Using r2SCAN in GPAW 26.7.0, I worked out the minimum direct gaps for 10 crystals that contain nitrogen, and these calculated values make up the table below. The mean atomic mass in the table is not a calculated result, as it follows directly from the chemical formula.

| crystal | minimum direct gap (eV) | mean atomic mass (u) |
|---|---|---|
| B2AsN (P-4m2) | 0.1 | 27.6 |
| InCuNF (P3m1) | 0.3 | 52.8 |
| YScAlN3 (Amm2) | 0.8 | 33.8 |
| ZrGe5N8 (R-3m) | 1.2 | 40.5 |
| YAlInN3 (Imm2) | 1.9 | 45.5 |
| Si5SnN8 (Pm) | 3.8 | 26.5 |
| Si5Ge7N16 (P1) | 3.9 | 31.2 |
| BeSiN2 (P3m1) | 4.6 | 16.3 |
| Si3N4 (P6_3/m) | 5.3 | 20.0 |
| Si3N4 (P31c) | 5.4 | 20.0 |

The data suggest that the minimum direct gap tends to decrease as the mean atomic mass increases, even if not every crystal follows this. YAlInN3 goes against this. Its mean atomic mass is higher than that of B2AsN (45.5 u against 27.6 u), yet its minimum direct gap is larger (1.9 eV against 0.1 eV). Si3N4 (P31c) comes out with the largest minimum direct gap in the table, 5.4 eV, whilst B2AsN has the smallest minimum direct gap, 0.1 eV.